Listed here are 6 crystals that contain nitrogen with their density, density of states near the Fermi level, maximum zone-centre phonon frequency without LO shift and minimum optical phonon frequency. All values were calculated with PBEsol in Quantum ESPRESSO.

```
crystal           density (g/cm³)  DOS within 0.2 eV of the Fermi level (states/eV per atom)  max. phonon at Γ, no LO shift (cm⁻¹)  min. optical phonon at Γ (cm⁻¹)
Zr2CN (P4/mmm)                7.1                                                      0.250                                 522.9                              216
CrMoN2 (P-3m1)                8.3                                                      0.644                                 652.5                              184
TaRuCN (P3m1)                12.2                                                      0.613                                 668.9                              120
Hf3TiN4 (P4/mmm)             12.1                                                      0.344                                 656.5                              105
V2CN (P-6m2)                  5.3                                                      0.543                                 711.0                              307
Hf2NbC2N (I4mm)              11.7                                                      0.287                                 624.8                              135
```

For density, the extremes are TaRuCN with 12.2 g/cm³ and V2CN with 5.3 g/cm³. Crystals with a higher density mostly have a lower minimum optical phonon frequency. Compared with Hf3TiN4, TaRuCN has the higher density (12.2 g/cm³ against 12.1 g/cm³), but its minimum optical phonon frequency, 120 cm⁻¹, is higher than the 105 cm⁻¹ of Hf3TiN4.